Calculated distance to the site's neighbours and density of states near the Fermi level of indium-doped crystals

The table below lists distance to the site's neighbours and density of states near the Fermi level for 14 indium-doped crystals. All values were calculated at the PBEsol level with GPAW 26.7.0.

| crystal | crystal structure | defect | mean distance to neighbours (Å) | DOS within 0.4 eV of the Fermi level (states/eV per atom) |
|---|---|---|---|---|
| ZrTiSi4 | F222 | In-doped, cell of 36 atoms | 2.9448 | 0.383 |
| Al12W | Im-3 | In-doped, cell of 26 atoms | 2.8955 | 0.331 |
| Ti2NbAl3 | P-3m1 | In-doped, cell of 36 atoms | 2.8889 | 0.672 |
| Al7Cu | C2/m | In-doped, cell of 24 atoms | 2.8849 | 0.376 |
| GaGeSbTe4 | – | In-doped, sheet, cell of 28 atoms | 2.8527 | 0.375 |
| Pd | fcc | In-doped, cell of 27 atoms | 2.7601 | 1.525 |
| WSiGe | I4mm | In-doped, cell of 27 atoms | 2.7316 | 0.222 |
| Cu3Ge | P-6m2 | In-doped, cell of 36 atoms | 2.7178 | 0.332 |
| GeSn | R-3m | In-doped, cell of 28 atoms | 2.6610 | 0.133 |
| Ge4SnC | P3m1 | In-doped, cell of 24 atoms | 2.5794 | 0.199 |
| Ge | diamond | In-doped, cell of 32 atoms | 2.5703 | 0.111 |
| Ge3C | P3m1 | In-doped, cell of 36 atoms | 2.5206 | 0.229 |
| CdSiTeC | R3m | In-doped, cell of 28 atoms | 2.2174 | 0.199 |
| Ge7C | P3m1 | In-doped, cell of 32 atoms | 2.1679 | 0.165 |

The highest density of states near the Fermi level in the table belongs to In-doped Pd (1.525 states/eV per atom), the lowest to In-doped Ge (0.111 states/eV per atom). A larger distance to the site's neighbours mostly goes with a higher density of states near the Fermi level in this set. The tendency does not hold for In-doped Al12W compared with In-doped Pd. With a larger distance to the site's neighbours (2.8955 Å, against 2.7601 Å for In-doped Pd), In-doped Al12W has a lower density of states near the Fermi level, 0.331 states/eV per atom against 1.525 states/eV per atom. The mean density of states near the Fermi level is 0.221 states/eV per atom over the 8 crystals that contain germanium and 0.581 states/eV per atom over all other entries.